**Films with (001) faces compared by density of states near the Fermi level and maximum atomic spin moment**

Below are 13 films with (001) faces. The density of states near the Fermi level and maximum atomic spin moment shown for them are PBE results from VASP.

| crystal | crystal structure | film | DOS within 0.2 eV of the Fermi level (states/eV per atom) | max. spin moment of an atom (μB) |
|---|---|---|---|---|
| FeRh2(001) | – | 12 Å, Fe at the surface | 1.55 | 3.0 |
| SrMnPbO4(001) | – | 12 Å, Pb at the surface | 0.12 | 2.7 |
| MnGaGe(001) | P4/nmm | 11.7 Å | 0.53 | 2.3 |
| Fe2Co(001) | Fmmm | 12.1 Å | 0.79 | 2.7 |
| Co3Ir2(001) | Immm | 6.5 Å | 1.62 | 1.8 |
| Fe(001) | – | 7 Å, Fe at the surface | 1.08 | 2.9 |
| Mg2MnB6(001) | C2/m | 12.4 Å | 0.29 | 2.6 |
| MnP(001) | – | 9 Å, P at the surface | 0.63 | 2.4 |
| Fe2Co3(001) | I4/mmm | 21.3 Å | 0.68 | 2.7 |
| V3Mn2O10(001) | – | 7 Å, Mn at the surface | 0.20 | 3.6 |
| MnFeO2(001) | I4_1/amd | 8.9 Å | 0.65 | 4.3 |
| Ti3BSe2(001) | – | 9 Å, B at the surface | 0.73 | 0.3 |
| VO2(001) | rutile | 4.3 Å | 0.35 | 0.8 |

The maximum atomic spin moment and the density of states near the Fermi level do not track each other here. Knowing one tells you little about the other. Co3Ir2(001) has the highest density of states near the Fermi level here, 1.62 states/eV per atom. SrMnPbO4(001) has the lowest, 0.12 states/eV per atom. Take the 6 crystals that contain manganese as one group. Their density of states near the Fermi level averages 0.40 states/eV per atom. Everything else averages 0.97 states/eV per atom.